### Calculated bulk modulus and elastic constant C11 for crystals that contain tin

Recorded below are the bulk modulus and elastic constant C11 of 14 crystals that contain tin. Every value was calculated with SevenNet-l3i5 using SevenNet.

```
crystal              bulk modulus (GPa)  C11 (GPa)
BaRu2SnO6 (P4/mmm)               168.14     230.42
CaHf2SnO6 (P4/mmm)               166.49     337.25
ZrTiSn2O6 (P4/mmm)               162.25     260.28
Hf2Sn3O10 (R-3m)                 158.22     309.97
BaSrTiSnO6 (P4/mmm)              151.32     276.69
GeSn2N4 (I-42d)                  137.57     208.31
Cu6AuSn (P4/mmm)                 131.55     165.39
In2CdSnO6 (P-6m2)                111.92     180.96
Sn2CO (R-3m)                     110.71     176.24
CdSnN2 (P3m1)                    109.98     154.05
Sn3N4 (P31c)                     106.77     166.06
Ag8Sn (I4/mmm)                    83.01     103.91
Si7Sn (P-43m)                     75.55     118.21
Sr3SnO (Pm-3m)                    35.73      61.36
```

On the whole, the bulk modulus is higher where the elastic constant C11 is higher. The tendency fails for Hf2Sn3O10 relative to BaRu2SnO6: the elastic constant C11 is higher for Hf2Sn3O10 (309.97 GPa, as against 230.42 GPa), whereas the bulk modulus is lower (158.22 GPa, as against 168.14 GPa). BaRu2SnO6 shows the highest bulk modulus in the table (168.14 GPa), Sr3SnO the lowest (35.73 GPa).

It should be borne in mind that these calculations say nothing about whether every crystal listed can be synthesised. Some are known only on paper.